**Calculated effective hole mass and effective electron mass of crystals of space group Pm-3m**

The table below lists the effective hole mass and effective electron mass of 12 crystals of space group Pm-3m, calculated with PBEsol in VASP.

```
crystal   hole mass (mₑ)  electron mass (mₑ)
Ca3VSe4            2.110                 0.9
K4H3F              1.122                 0.5
Na4IF3             1.414                 0.4
Sr3SbCl3           0.321                 0.4
Cs3NaI4            1.020                 0.4
Li8SeS3            0.656                 0.4
K3SF               0.956                 0.3
K3SeF              0.795                 0.3
K3TeF              0.649                 0.3
Na3AuO             0.611                 0.2
Ba3MgS4            0.472                 0.2
Ba3GeTe4           0.362                 0.2
```

Ca3VSe4 shows the largest effective hole mass in the table (2.110 mₑ), while the smallest belongs to Sr3SbCl3 (0.321 mₑ). The effective electron mass and the effective hole mass tend to rise together: a larger effective electron mass usually comes with a larger effective hole mass. Not every pair follows the pattern. For Sr3SbCl3 and K3SF, the effective electron masses are 0.4 mₑ and 0.3 mₑ, so Sr3SbCl3 has the larger effective electron mass, yet the effective hole masses are 0.321 mₑ and 0.956 mₑ, and the effective hole mass of Sr3SbCl3 is the smaller one. The series K3SF 0.956 mₑ, K3SeF 0.795 mₑ, K3TeF 0.649 mₑ replaces one element by the next heavier one in its group, and the effective hole mass decreases each time.